## Computed values for crystals of three elements: elastic constant C11 and Young's modulus

The table below gives the elastic constant C11 and Young's modulus of 10 crystals of three elements, calculated with rVV10 in VASP.

| crystal | structure | C11 (GPa) | Young's modulus (GPa) |
|---|---|---|---|
| BaSiO3 | cubic perovskite | 244.48 | 286.75 |
| B2PN | P-6m2 | 414.09 | 102.98 |
| WTeSe | P6_3mc | 145.08 | 75.73 |
| GeSnS2 | P4/mmm | 99.51 | 83.75 |
| MgH2O2 | P-3m1 | 164.83 | 101.08 |
| NbWS4 | P-6m2 | 193.21 | 76.47 |
| GeSnTe2 | P4/mmm | 82.46 | 74.37 |
| CdSnS2 | P4/mmm | 97.98 | 75.07 |
| Mg3BN3 | P4/mmm | 274.12 | 142.46 |
| GeSnSe2 | P4/mmm | 93.28 | 81.39 |

The highest elastic constant C11 in the table belongs to B2PN, at 414.09 GPa, and the lowest to GeSnTe2, at 82.46 GPa. The Young's moduli and elastic constants C11 broadly rise together: crystals with a higher Young's modulus mostly show a higher elastic constant C11. One departure from the tendency involves BaSiO3 and B2PN. Although BaSiO3 has the higher Young's modulus of the two, at 286.75 GPa against 102.98 GPa, its elastic constant C11 of 244.48 GPa is lower than the 414.09 GPa of B2PN. Another exception is found for GeSnS2 and NbWS4. Of the two, GeSnS2 has the higher Young's modulus, at 83.75 GPa against 76.47 GPa, but its elastic constant C11 (99.51 GPa) is lower than that of NbWS4 (193.21 GPa). Of the crystals listed, 4 contain tin. Their mean elastic constant C11 is 93.31 GPa, compared with 239.30 GPa for the others.